# Results for sheets that contain sulfur: energy above the bulk and mean nearest-neighbour distance

The table lists energy above the bulk and mean nearest-neighbour distance for 14 sheets that contain sulfur, all calculated with PET-MAD-S 1.6+D3(BJ) in UPET.

```
crystal,form,energy above the bulk (J/m²),mean nearest-neighbour distance (Å)
In3TeSeS,single layer,0.28,2.62
Sn3SeS5,single layer,0.29,2.58
Sb4Te3Se2S,3 layers,0.33,2.87
ZrHf3Se7S,single layer,0.34,2.63
ZrHfSeS3,single layer,0.34,2.57
Zr3Se2S4,single layer,0.34,2.59
HfSeS,2 layers,0.35,2.58
GaTlS2,single layer,0.35,2.47
Nb2Sn3S10,2 layers,0.36,2.49
GeSeS,4 layers,0.37,2.47
WMoSe2S2,single layer,0.45,2.45
TiMo3Se2S6,2 layers,0.46,2.42
W3Se2S4,2 layers,0.51,2.43
WMoS4,4 layers,0.52,2.40
```

The highest energy above the bulk was found for WMoS4, at 0.52 J/m². The lowest energy above the bulk was that of In3TeSeS, at 0.28 J/m². On the whole, a larger mean nearest-neighbour distance went with a lower energy above the bulk in this table.

The comparison of ZrHf3Se7S with Sn3SeS5 ran the other way. With 2.63 Å against 2.58 Å, ZrHf3Se7S had the larger mean nearest-neighbour distance, yet its energy above the bulk of 0.34 J/m² was higher than the 0.29 J/m² of Sn3SeS5. A further case was recorded for Sb4Te3Se2S and In3TeSeS. Of the two, Sb4Te3Se2S had the larger mean nearest-neighbour distance, at 2.87 Å against 2.62 Å. Its energy above the bulk, however, was higher: 0.33 J/m² for Sb4Te3Se2S against 0.28 J/m² for In3TeSeS.